### Maximum atomic spin moment and volume per atom of crystals that contain lithium

Listed here are 8 crystals that contain lithium together with their maximum atomic spin moment and volume per atom. The values come from PBE calculations run in VASP 6.6.1. Mean atomic masses are derived from the formulas and are not outputs of the calculations.

| crystal | structure | max. spin moment of an atom (μB) | volume per atom (Å³) | mean atomic mass (u) |
|---|---|---|---|---|
| Cs2LiVP2 | Ibam | 1.08 | 36.76 | 64.27 |
| Li2CoSn2 | I4_1/amd | 0.00 | 18.38 | 62.05 |
| Li3Mn | P4/mmm | 3.86 | 16.74 | 18.94 |
| LiV8Ag3 | P4/mmm | 0.00 | 15.06 | 61.51 |
| Li4Fe2SiGe | P-3m1 | 2.27 | 14.58 | 30.02 |
| Li8MgMn3Ni4 | P-43m | 3.61 | 13.35 | 29.96 |
| Li3Co4O4F3 | I4/mmm | 2.56 | 9.19 | 26.97 |
| Li2CrFeO4 | I-4m2 | 3.67 | 8.91 | 23.21 |

In most cases, a crystal whose maximum atomic spin moment is larger has a lower mean atomic mass. The trend does not hold for Cs2LiVP2 and LiV8Ag3. Although Cs2LiVP2 has a larger maximum atomic spin moment (1.08 μB versus 0.00 μB), its mean atomic mass is higher, at 64.27 u compared with 61.51 u.

These results say nothing about whether each crystal can actually be made. Some are known only from calculations.